Calculated effective electron mass, effective hole mass and formation energy for crystals of four elements

This table holds calculated effective electron mass, effective hole mass and formation energy for 11 crystals of four elements. The method is PBEsol, and the program is VASP.

| crystal | structure | electron mass (mₑ) | hole mass (mₑ) | formation energy (eV/atom) |
|---|---|---|---|---|
| Al2Ga5As6P | R3m | 0.05 | 0.1 | -0.360 |
| ZnCd3Te3Se | Amm2 | 0.06 | 0.1 | -0.423 |
| GaIn4BN6 | Cm | 0.09 | 0.2 | -0.222 |
| AlGa2SbP2 | I-4m2 | 0.10 | 0.2 | -0.305 |
| B5Sb2AsP2 | R3m | 0.31 | 0.3 | 0.103 |
| Sc3AlGa4O12 | P1 | 0.36 | 4.3 | -2.678 |
| LuYAl2O6 | P-3m1 | 0.38 | 1.2 | -3.407 |
| BaSrHf2O6 | Pmc2_1 | 0.47 | 1.2 | -3.486 |
| GaBiTeO6 | P312 | 0.51 | 0.6 | -1.468 |
| Ti2SiGeO8 | C2/m | 0.66 | 1.8 | -2.696 |
| ScTlSeS | R3m | 1.08 | 0.3 | -1.317 |

Crystals with a higher formation energy mostly have a smaller effective hole mass. Compare B5Sb2AsP2 and ZnCd3Te3Se. The formation energy of B5Sb2AsP2 is higher, 0.103 eV/atom against -0.423 eV/atom, but its effective hole mass is larger: 0.3 mₑ against 0.1 mₑ. Compare Sc3AlGa4O12 with BaSrHf2O6 as well. The formation energy is higher for Sc3AlGa4O12 (-2.678 eV/atom) than for BaSrHf2O6 (-3.486 eV/atom), and still the effective hole mass of Sc3AlGa4O12 is larger: 4.3 mₑ against 1.2 mₑ. The formation energy of Sc3AlGa4O12 is -2.678 eV/atom, that of Ti2SiGeO8 -2.696 eV/atom, close to each other. Yet the effective hole mass is 4.3 mₑ for Sc3AlGa4O12 and 1.8 mₑ for Ti2SiGeO8.